For 13 films with (001) faces I calculated the density of states near the Fermi level and work function with PBE+rVV10L, running the calculations in VASP. The results are in the table that follows. Before these calculations, I relaxed the crystal structures with PBE.

| crystal | crystal structure | film | DOS within 0.2 eV of the Fermi level (states/eV per atom) | work function (eV) |
|---|---|---|---|---|
| Nb3Mo4(001) | C2/m | 14.2 Å | 0.79 | 3.740 |
| Al6Ni2Cu4Pt3(001) | – | 13 Å, Ni at the surface | 0.32 | 4.280 |
| In(001) | I4/mmm | 6.9 Å | 0.58 | 4.105 |
| TiN(001) | rock salt | 8.5 Å | 0.58 | 2.889 |
| LaB12(001) | Fm-3m | 3.8 Å | 0.20 | 4.946 |
| AlCo(001) | P2_13 | 9.2 Å | 1.21 | 4.585 |
| TiSi2(001) | Fddd | 10.7 Å | 0.59 | 3.764 |
| TiAl3Ni(001) | – | 10 Å, Ni at the surface | 0.83 | 4.666 |
| HfN(001) | rock salt | 9.1 Å | 0.45 | 2.563 |
| PdSe2(001) | Pa-3 | 12.5 Å | 0.45 | 4.976 |
| ZrHf2CN2(001) | I4/mmm | 13.9 Å | 0.26 | 2.632 |
| Tc(001) | fcc | 11.6 Å | 1.22 | 4.612 |
| Fe(001) | bcc | 15.6 Å | 1.13 | 4.005 |

The density of states near the Fermi level ranges from 0.20 states/eV per atom for LaB12(001) to 1.22 states/eV per atom for Tc(001). The density of states near the Fermi level and the work function do not appear to be related in any clear way here.